Using GPAW at the PBE+D3(BJ) level, we obtained the lattice parameter a, band gap and lattice parameter b of 8 crystals of space group Pmm2 that contain bromine, as listed below. Unlike the other columns, the mean atomic mass is obtained from the formula rather than from the calculations.

| crystal | a (Å) | band gap (eV) | b (Å) | mean atomic mass (u) |
|---|---|---|---|---|
| Ti2BrN2Cl | 3.30 | 0.603 | 3.93 | 40 |
| Zr2BrN2Cl | 3.56 | 1.827 | 4.10 | 54 |
| ZrTiBr2N2 | 3.48 | 1.047 | 4.01 | 54 |
| In2BrClO2 | 3.61 | 2.120 | 4.10 | 63 |
| ZrMoPBr | 3.27 | 0.000 | 3.48 | 75 |
| MgCdI2Br2 | 4.22 | 2.269 | 4.23 | 92 |
| SrPbAsBr | 4.28 | 0.307 | 5.12 | 112 |
| Hf2As2IBr | 3.81 | 0.000 | 5.28 | 119 |

Across the table, lattice parameter b and lattice parameter a broadly rise together. For Hf2As2IBr and MgCdI2Br2, the trend does not hold: the lattice parameter b is 5.28 Å for Hf2As2IBr and 4.23 Å for MgCdI2Br2, whereas the lattice parameter a is 3.81 Å and 4.22 Å, respectively, so the lattice parameter a of Hf2As2IBr is smaller. The 3 crystals that contain zirconium have a mean lattice parameter a of 3.44 Å, compared with 3.84 Å for the rest. Of all entries, SrPbAsBr has the largest lattice parameter a (4.28 Å) and ZrMoPBr the smallest (3.27 Å).

With PBE+D3(BJ), calculated band gaps usually fall below the measured values.